Defect formation energy, outward shift of the neighbours and maximum shift of a host atom of germanium vacancies

For 12 germanium vacancies, the defect formation energy, outward shift of the neighbours and maximum shift of a host atom were calculated with PBEsol, using GPAW 26.7.0. The results are given in the following table.

```
crystal   crystal structure                                                                  defect  defect formation energy (eV)  mean outward shift of neighbours (Å)  max. shift of a host atom (Å)
SiGe2Sn                  Pm                              Ge vacancy (site 6 of 6), cell of 23 atoms                          1.46                                −0.347                           0.56
Ge3C                  P-6m2                              Ge vacancy (site 3 of 3), cell of 31 atoms                         −0.56                                −0.519                           0.63
GeO2               P4_2/mnm                                            Ge vacancy, cell of 23 atoms                         11.74                                 0.066                           0.09
GeSnSe4                 I-4   Ge vacancy, +0.8% biaxial strain in the (001) plane, cell of 29 atoms                          1.84                                −0.608                           0.89
SiGe3                 P-6m2                    Ge vacancy (next to 1 Ge and 3 Si), cell of 31 atoms                          2.96                                −0.264                           0.36
Si3Ge                Pmn2_1                                            Ge vacancy, cell of 31 atoms                          3.49                                −0.372                           0.54
Si4Ge3Sn               Pmm2                              Ge vacancy (site 1 of 2), cell of 31 atoms                          1.87                                −0.648                           2.33
Si13Ge3                  Cm                    Ge vacancy (next to 3 Ge and 1 Si), cell of 31 atoms                          2.48                                −0.216                           0.43
SiGe                     Cm                              Ge vacancy (site 1 of 4), cell of 31 atoms                          3.18                                −0.303                           0.34
Ge                 P6_3/mmc  Ge vacancy, +1.5% biaxial strain in the (0001) plane, cell of 35 atoms                          2.35                                −0.254                           0.45
Si4Ge5Sn                I-4                             Ge vacancy (next to 4 Si), cell of 39 atoms                          3.41                                −0.474                           0.50
Si2GeN4              P2_1/m                                            Ge vacancy, cell of 27 atoms                          9.48                                 0.054                           0.16
```

The defect formation energy and the maximum shift of a host atom tended to move in opposite directions: where the defect formation energy was higher, the maximum shift of a host atom was usually smaller. An exception to this tendency was the Ge vacancy in Si3Ge: its defect formation energy was higher than that of the Ge vacancy in SiGe3 (3.49 eV against 2.96 eV), yet its maximum shift of a host atom was larger (0.54 Å against 0.36 Å). The tendency was also broken by the Ge vacancy in Si4Ge3Sn, whose defect formation energy of 1.87 eV was higher than the 1.46 eV of the Ge vacancy in SiGe2Sn, even though its maximum shift of a host atom was larger, at 2.33 Å compared with 0.56 Å for the Ge vacancy in SiGe2Sn. A similar defect formation energy did not imply a similar maximum shift of a host atom: the Ge vacancy in GeSnSe4 and the Ge vacancy in Si4Ge3Sn, with 1.84 eV and 1.87 eV, had a maximum shift of a host atom of 0.89 Å and 2.33 Å respectively.